A table of crystals that contain titanium with their mean nearest-neighbour distance, minimum optical phonon frequency and maximum zone-centre phonon frequency without LO shift

We calculated the mean nearest-neighbour distance, minimum optical phonon frequency and maximum zone-centre phonon frequency without LO shift of 11 crystals that contain titanium with LDA in VASP 6.6.1, and the table collects the results.

```
crystal                 mean nearest-neighbour distance (Å)  min. optical phonon at Γ (cm⁻¹)  max. phonon at Γ, no LO shift (cm⁻¹)
TiMnCo2 (Heusler)                                      2.46                           227.27                                271.66
TiTe2 (CdI2 type)                                      2.72                           103.50                                282.38
HfTi2Fe (P4/mmm)                                       2.62                           131.34                                287.28
Ti2Fe4SnC (P4/mmm)                                     2.40                          -283.42                                371.75
SrTiO3 (P4mm)                                          2.07                            53.54                                560.38
Ba2TiNbO6 (P4/mmm)                                     2.17                           103.02                                622.87
Ba2TiPbO6 (Amm2)                                       2.12                            86.10                                698.04
ZrTiSn2S2O4 (I4mm)                                     2.13                            66.48                                723.25
Ca2ZrTiS2O4 (I4mm)                                     2.10                           151.17                                786.92
ZrTi3O8 (P2/m)                                         1.95                           -39.74                                811.02
Ca2LiLaTi4O12 (I4/mmm)                                 2.06                          -198.76                                897.77
```

Comparing any two crystals, the one with the higher maximum zone-centre phonon frequency without LO shift usually has the smaller mean nearest-neighbour distance. For ZrTiSn2S2O4 and SrTiO3, the maximum zone-centre phonon frequency without LO shift is 723.25 cm⁻¹ and 560.38 cm⁻¹, and the mean nearest-neighbour distance is 2.13 Å and 2.07 Å. Here the crystal with the higher maximum zone-centre phonon frequency without LO shift has the larger mean nearest-neighbour distance, against the tendency. Among these crystals, ZrTi3O8 has the smallest mean nearest-neighbour distance, 1.95 Å, while that of TiTe2 is largest, 2.72 Å. Some frequencies in this table are negative. A negative entry marks an imaginary frequency, so the structure is not stable as given.